Crystals that contain magnesium: minimum direct gaps

The following 8 crystals that contain magnesium are listed with their minimum direct gaps, as calculated in VASP with HSE12s. Structures: relaxed with HSE06 prior to these calculations. Unlike the other values, the mean atomic mass is not computed. It is derived from the formula.

| crystal | minimum direct gap (eV) | mean atomic mass (u) |
|---|---|---|
| Mg3BN3 (P4/mmm) | 1.61 | 18.0 |
| Mg2C (antifluorite) | 2.34 | 20.2 |
| MgScNO (P4/mmm) | 2.23 | 24.8 |
| MgS (wurtzite) | 4.61 | 28.2 |
| YMgNO (P4/mmm) | 2.34 | 35.8 |
| LaMgNO (P4/mmm) | 1.74 | 48.3 |
| LuMgNO (P4/mmm) | 2.35 | 57.3 |
| Ba2MgAs2 (Cmc2_1) | 1.51 | 89.8 |

The largest minimum direct gap belongs to MgS, at 4.61 eV. The smallest belongs to Ba2MgAs2, at 1.51 eV. Sorting by mean atomic mass gives no clear pattern in minimum direct gap.